The following table gives band gap, ionisation energy and electron affinity for 7 films that contain tin, as calculated by VASP at the RPBE level. Input structures: relaxed with PBE.

```
crystal         crystal structure              film  band gap (eV)  ionisation energy (eV)  electron affinity (eV)
SnO2(100)                P4_2/nmc            14.4 Å           0.39                   6.492                    6.11
Tl2SnCl6(111)               Fm-3m             5.9 Å           2.88                   7.306                    4.43
Ge3Sn(11-20)                  R3m  12.7 Å, H-capped           0.27                   4.325                    4.05
GeSn2C(11-20)                 R3m             4.0 Å           0.53                   4.411                    3.88
Si3GeSn2(100)                Imm2   4.2 Å, H-capped           1.36                   4.783                    3.43
Rb2SnF6(11-20)              P-3m1             9.3 Å           4.98                   8.007                    3.02
SnF2(001)                P4_12_12            10.7 Å           3.42                   5.475                    2.06
```

Crystals with a larger band gap tend to have a smaller electron affinity. Tl2SnCl6(111) departs from the tendency relative to GeSn2C(11-20): band gap 2.88 eV against 0.53 eV, electron affinity 4.43 eV against 3.88 eV. Its electron affinity is thus larger although its band gap is larger. The largest value of electron affinity belongs to SnO2(100) (6.11 eV), the smallest to SnF2(001) (2.06 eV).